Data on Fermi velocity and density of states near the Fermi level for crystals of four elements

Calculations with WC in GPAW gave the Fermi velocity and density of states near the Fermi level shown here for 11 crystals of four elements. All structures had been relaxed with PBEsol before these calculations. Mean atomic masses are taken from the formulas, not from the calculations.

\begin{tabular}{lrrr}
\hline
crystal & mean atomic mass (u) & mean Fermi velocity (×10⁵ m/s) & DOS within 0.2 eV of the Fermi level (states/eV per atom) \\
\hline
CdAuPdPt (P2/m) & 153 & 5.88 & 0.489 \\
CdHgTeS (P4/mmm) & 118 & 7.14 & 0.296 \\
HgGeTeS (P4/mmm) & 108 & 7.10 & 0.254 \\
ZnHgTeS (P4/mmm) & 106 & 8.27 & 0.322 \\
VMnPbAs (P3m1) & 97 & 1.78 & 0.751 \\
AlNiCuIr (Pmmm) & 85 & 3.78 & 0.429 \\
InBSbP (Pmm2) & 70 & 6.92 & 0.437 \\
InFePN (Pmm2) & 54 & 3.83 & 0.492 \\
AlGaAsN (Pmm2) & 46 & 4.78 & 0.166 \\
NbCrSiC (R3m) & 46 & 2.58 & 0.946 \\
AlBAsN (Pmm2) & 32 & 8.20 & 0.204 \\
\hline
\end{tabular}

The Fermi velocity is highest for ZnHgTeS (8.27 ×10⁵ m/s) and lowest for VMnPbAs (1.78 ×10⁵ m/s). A higher density of states near the Fermi level mostly goes with a lower Fermi velocity in this set. An exception is ZnHgTeS: its density of states near the Fermi level is higher than that of AlGaAsN (0.322 states/eV per atom against 0.166 states/eV per atom), but its Fermi velocity is higher (8.27 ×10⁵ m/s against 4.78 ×10⁵ m/s).